For 8 crystals of space group P-62m that contain silicon I calculated the density of states near the Fermi level and lattice parameter a with r2SCAN, using GPAW. The results are in the table below. I took the mean atomic mass straight from the formula, not from the calculations.

```json
[
  {"crystal": "Pt2Si", "mean atomic mass (u)": 139.41, "DOS within 0.2 eV of the Fermi level (states/eV per atom)": 0.19, "a (Å)": 6.484},
  {"crystal": "HfReSi", "mean atomic mass (u)": 130.93, "DOS within 0.2 eV of the Fermi level (states/eV per atom)": 0.25, "a (Å)": 6.937},
  {"crystal": "Pd3Pt3Si2Ge", "mean atomic mass (u)": 114.81, "DOS within 0.2 eV of the Fermi level (states/eV per atom)": 0.18, "a (Å)": 6.456},
  {"crystal": "ZrMoSi", "mean atomic mass (u)": 71.75, "DOS within 0.2 eV of the Fermi level (states/eV per atom)": 1.02, "a (Å)": 7.057},
  {"crystal": "Ti3Co3Si2Pb", "mean atomic mass (u)": 64.86, "DOS within 0.2 eV of the Fermi level (states/eV per atom)": 0.73, "a (Å)": 6.164},
  {"crystal": "NbCoSi", "mean atomic mass (u)": 59.97, "DOS within 0.2 eV of the Fermi level (states/eV per atom)": 0.76, "a (Å)": 6.163},
  {"crystal": "Ti3Co3Si2Sn", "mean atomic mass (u)": 55.03, "DOS within 0.2 eV of the Fermi level (states/eV per atom)": 0.73, "a (Å)": 6.083},
  {"crystal": "Si", "mean atomic mass (u)": 28.09, "DOS within 0.2 eV of the Fermi level (states/eV per atom)": 0.42, "a (Å)": 7.339}
]
```

Knowing the mean atomic mass of a crystal here tells you little about its lattice parameter a. For the crystals that contain cobalt, 3 in all, the lattice parameter a averages 6.137 Å. For the remaining ones it averages 6.855 Å. Of all entries, Si has the largest lattice parameter a, at 7.339 Å, and Ti3Co3Si2Sn has the smallest, at 6.083 Å.